Calculated formation energy and mean nearest-neighbour distance across crystals of space group P-43m

For 9 crystals of space group P-43m, we calculated formation energy and mean nearest-neighbour distance with MACE-MPA-0 as implemented in MACE, and the results are collected below.

| crystal | formation energy (eV/atom) | mean nearest-neighbour distance (Å) |
|---|---|---|
| In7Ag4Sn | −0.032 | 2.91 |
| In7Au4Sn | −0.235 | 2.90 |
| In7Cu4Sn | −0.008 | 2.78 |
| Ga4Sb3As | −0.193 | 2.59 |
| Ti5V3Cr16 | −0.063 | 2.54 |
| Al3InAs4 | −0.411 | 2.51 |
| Mg3Ni3As4 | −0.281 | 2.46 |
| Na3Li5O4 | −1.563 | 2.16 |
| Zr4H7O | −0.944 | 2.11 |

On the whole, the formation energy follows the mean nearest-neighbour distance: a crystal with a larger mean nearest-neighbour distance usually has a higher formation energy. Look at In7Au4Sn and Ti5V3Cr16 to see that the rule is not strict: In7Au4Sn has a larger mean nearest-neighbour distance (2.90 Å against 2.54 Å), but a lower formation energy (−0.235 eV/atom against −0.063 eV/atom).